**Crystals of space group C2/c: calculated mean nearest-neighbour distance, band gap and density of states near the Fermi level**

Listed below are 13 crystals of space group C2/c, each with its mean nearest-neighbour distance, band gap and density of states near the Fermi level as calculated with PBEsol in the unnamed code.

<table>
<tr><th>crystal</th><th>mean nearest-neighbour distance (Å)</th><th>band gap (eV)</th><th>DOS within 0.2 eV of the Fermi level (states/eV per atom)</th></tr>
<tr><td>AuO</td><td>2.01</td><td>0.00</td><td>0.3</td></tr>
<tr><td>ScAsS2</td><td>2.48</td><td>0.00</td><td>0.2</td></tr>
<tr><td>AuSb4</td><td>2.80</td><td>0.00</td><td>0.4</td></tr>
<tr><td>AuSn2Sb2</td><td>2.84</td><td>0.00</td><td>0.4</td></tr>
<tr><td>AuSi2Sb2</td><td>2.54</td><td>0.00</td><td>0.3</td></tr>
<tr><td>BaN2</td><td>1.68</td><td>0.00</td><td>0.5</td></tr>
<tr><td>Sr2InPd2</td><td>2.91</td><td>0.00</td><td>0.4</td></tr>
<tr><td>Sr2ZnPd2</td><td>2.80</td><td>0.00</td><td>0.4</td></tr>
<tr><td>CoCu3</td><td>2.46</td><td>0.00</td><td>0.8</td></tr>
<tr><td>In2AuSb2</td><td>2.84</td><td>0.00</td><td>0.4</td></tr>
<tr><td>Fe4Co</td><td>2.37</td><td>0.00</td><td>1.3</td></tr>
<tr><td>ScSbS2</td><td>2.55</td><td>0.00</td><td>0.2</td></tr>
<tr><td>ScBiS2</td><td>2.59</td><td>0.00</td><td>0.1</td></tr>
</table>

Between BaN2 and Sr2InPd2 lies the full spread in mean nearest-neighbour distance, from 1.68 Å to 2.91 Å. Judging from this table, the mean nearest-neighbour distance says little about the density of states near the Fermi level. In the series ScAsS2 2.48 Å, ScSbS2 2.55 Å, ScBiS2 2.59 Å, the mean nearest-neighbour distance increases steadily from one member to the next.